### Crystals of space group P4/nmm, elastic constant C33 and density

The table lists elastic constant C33 and density for 15 crystals of space group P4/nmm, all computed with PBEsol in Quantum ESPRESSO.

| crystal | C33 (GPa) | density (g/cm³) |
|---|---|---|
| WSiAs | 313.9 | 10.4 |
| TaSiAs | 356.1 | 9.9 |
| ZrAg | 164.3 | 8.5 |
| TiAg | 167.0 | 7.9 |
| LaTeF | 98.7 | 7.0 |
| ScCuAs2 | 139.3 | 6.6 |
| SrZnSbF | 62.3 | 5.8 |
| SrZnNF | 157.4 | 5.5 |
| SrZnAsF | 80.1 | 5.5 |
| BaBrF | 55.1 | 5.3 |
| YScN2 | 372.0 | 5.2 |
| BaLiTeF | 44.0 | 5.0 |
| SrZnPF | 92.3 | 4.8 |
| KLiSe | 40.8 | 2.9 |
| NaSrP | 43.9 | 2.4 |

The elastic constant C33 ranges from 40.8 GPa for KLiSe to 372.0 GPa for YScN2. Crystals with a higher density mostly have a higher elastic constant C33 too. LaTeF breaks the pattern relative to YScN2, with a higher density (7.0 g/cm³ vs 5.2 g/cm³) but a lower elastic constant C33 (98.7 GPa vs 372.0 GPa). BaBrF and YScN2 have nearly the same density (5.3 g/cm³, 5.2 g/cm³) but clearly different elastic constant C33: 55.1 GPa vs 372.0 GPa. Whether every crystal here can actually be made is not something these calculations tell you. Some are purely hypothetical.